### Calculated formation energy and Poisson's ratio of crystals of space group P4/mmm that contain oxygen

Using MACE with MACE-MPA-0, we computed the formation energy and Poisson's ratio of 10 crystals of space group P4/mmm that contain oxygen, and the table reports the results.

```
crystal     formation energy (eV/atom)  Poisson's ratio
SmTiSO2                        −2.5226             0.34
BaYAg2O5                       −1.6509             0.35
La2ScGaO6                      −3.1311             0.27
SrZnO2                         −1.8999             0.27
Sr2Hf3PbO9                     −3.2515             0.26
Ca2TiSnO6                      −2.7216             0.27
Ba2HfRuO6                      −2.6958             0.28
Sr2TaAlO6                      −3.1739             0.24
Ba3HfNb2O9                     −3.1086             0.29
KLaRu2O6                       −1.8419             0.35
```

Averaged over the 3 crystals that contain strontium, the Poisson's ratio is 0.26. For the remaining crystals, the average is 0.31. The Poisson's ratio and the formation energy broadly rise together: a higher Poisson's ratio usually goes with a higher formation energy. Ba3HfNb2O9 runs against this trend. Its Poisson's ratio is higher than that of SrZnO2 (0.29 against 0.27), yet its formation energy is lower (−3.1086 eV/atom against −1.8999 eV/atom).